Each row gives one of 10 lithium interstitials, with the maximum gap near the Fermi level and defect formation energy calculated with PBE in VASP.

| crystal | crystal structure | defect | max. gap near the Fermi level (eV) | defect formation energy (eV) |
|---|---|---|---|---|
| CaF2 | fluorite | Li interstitial, cell of 25 atoms | 6.7 | 2.8 |
| SiO2 | P3_121 | Li interstitial, cell of 28 atoms | 5.4 | 1.3 |
| Si3N4 | P31c | Li interstitial, cell of 29 atoms | 4.4 | 2.1 |
| Al3InO6 | R3 | Li interstitial, cell of 41 atoms | 3.3 | 0.9 |
| MgTe | wurtzite | Li interstitial, cell of 37 atoms | 2.2 | 0.8 |
| MgZnO2 | Cmmm | Li interstitial, cell of 33 atoms | 1.9 | 0.2 |
| MnF2 | P4_2/mnm | Li interstitial, cell of 25 atoms | 1.8 | 0.3 |
| Si11Ge | C2 | Li interstitial, cell of 37 atoms | 0.6 | 0.3 |
| Si7Ge | C2/m | Li interstitial, cell of 33 atoms | 0.6 | 0.3 |
| Si3Ge2 | R3m | Li interstitial, cell of 41 atoms | 0.5 | 0.3 |

In most cases, a crystal with a higher defect formation energy also has a larger maximum gap near the Fermi level. One exception is the Li interstitial in Si11Ge. It has a higher defect formation energy than the Li interstitial in MgZnO2, 0.3 eV against 0.2 eV, but a smaller maximum gap near the Fermi level, 0.6 eV against 1.9 eV. Crystals that contain germanium, 3 in number, average 0.6 eV in maximum gap near the Fermi level. The remaining ones average 3.7 eV. The largest maximum gap near the Fermi level is found for the Li interstitial in CaF2 and the smallest for the Li interstitial in Si3Ge2, with 6.7 eV and 0.5 eV. Each defect is neutral, and its energy is for atoms exchanged with the pure elements.